Change in volume per atom and distance to the site's neighbours of point defects in crystals that contain zirconium

The table below lists the change in volume per atom and distance to the site's neighbours of 11 point defects in crystals that contain zirconium, calculated with r2SCAN in VASP 6.6.1.

```
crystal    crystal structure                      defect  change in volume (%)  mean distance to neighbours (Å)
Zr3HfN4                 Cmmm                     12.5% P                  6.94                            2.481
Zr3C2                    R3m                      25% Si                  6.89                            2.871
Zr3CN                    R3c   P-doped, cell of 30 atoms                  3.12                            2.497
ZrWS4                     Pc                    6.25% Sb                  2.64                            3.036
Zr3Ti5Si8                 Pm                      20% Ag                  2.09                            2.752
Zr2Ag                 I4/mmm  Pb-doped, cell of 27 atoms                  1.60                            3.183
Zr3HfO8                I-42m  Nb-doped, cell of 48 atoms                 -0.38                            2.007
ZrTa2C3                 Pmmn                     8.33% N                 -0.50                            2.305
ZrSiC2                P6_3mc                       25% N                 -0.84                            1.990
ZrHfTi2O8               Imm2                      25% Al                 -1.07                            1.953
ZrHf3O8                 Amm2  Si-doped, cell of 24 atoms                 -2.56                            1.690
```

- At one end of the change in volume per atom range stands Zr3HfN4 with 12.5% P with 6.94 %. At the other end stands Si-doped ZrHf3O8 with -2.56 %.
- In general, the larger the change in volume per atom, the larger the distance to the site's neighbours, although the trend is not strict.
- An exception: Zr3HfN4 with 12.5% P has a larger change in volume per atom than Pb-doped Zr2Ag (6.94 % and 1.60 %), but the distance to the site's neighbours of Zr3HfN4 with 12.5% P, 2.481 Å, is smaller than that of Pb-doped Zr2Ag, 3.183 Å.
- For the 3 entries that contain oxygen, the change in volume per atom averages -1.34 %. For all other entries it averages 2.74 %.